We calculated the change in volume per atom, substitution energy and distance to the site's neighbours of 9 bismuth-doped crystals with MACE-MPA-0. The calculations used MACE 0.3.16. The table gives the results.

| crystal | crystal structure | defect | change in volume (%) | substitution energy (eV) | mean distance to neighbours (Å) |
|---|---|---|---|---|---|
| CdAs2 | I4_122 | Bi-doped, cell of 24 atoms | 1.80 | 0.362 | 2.89 |
| Cu2ZnSnSe4 | I-42m | Bi-doped, cell of 40 atoms | 3.66 | 1.256 | 2.85 |
| ZnHgSe2 | P3m1 | Bi-doped, cell of 32 atoms | 1.50 | 1.596 | 2.77 |
| AlAs | zinc blende | Bi-doped, cell of 54 atoms | 0.98 | 1.679 | 2.70 |
| SiGe4 | I-4m2 | Bi-doped, cell of 30 atoms | 2.54 | 0.847 | 2.69 |
| CoNi3Si8 | Pm-3m | Bi-doped, cell of 24 atoms | 4.74 | 2.544 | 2.51 |
| ZnSnO3 | C2/m | Bi-doped, cell of 30 atoms | 1.51 | 2.128 | 2.29 |
| Ba2ZrO4 | I4/mmm | Bi-doped, cell of 35 atoms | 1.72 | 7.248 | 2.24 |
| SiB3 | Imma | Bi-doped, cell of 64 atoms | 1.64 | 1.650 | 2.18 |

The largest distance to the site's neighbours in the table belongs to Bi-doped CdAs2 (2.89 Å). The smallest distance to the site's neighbours belongs to Bi-doped SiB3 (2.18 Å). In most cases, a higher substitution energy goes with a smaller distance to the site's neighbours. Bi-doped CoNi3Si8 and Bi-doped SiB3 go against this trend. The substitution energy of Bi-doped CoNi3Si8 is higher (2.544 eV against 1.650 eV). Yet its distance to the site's neighbours is larger: 2.51 Å against 2.18 Å.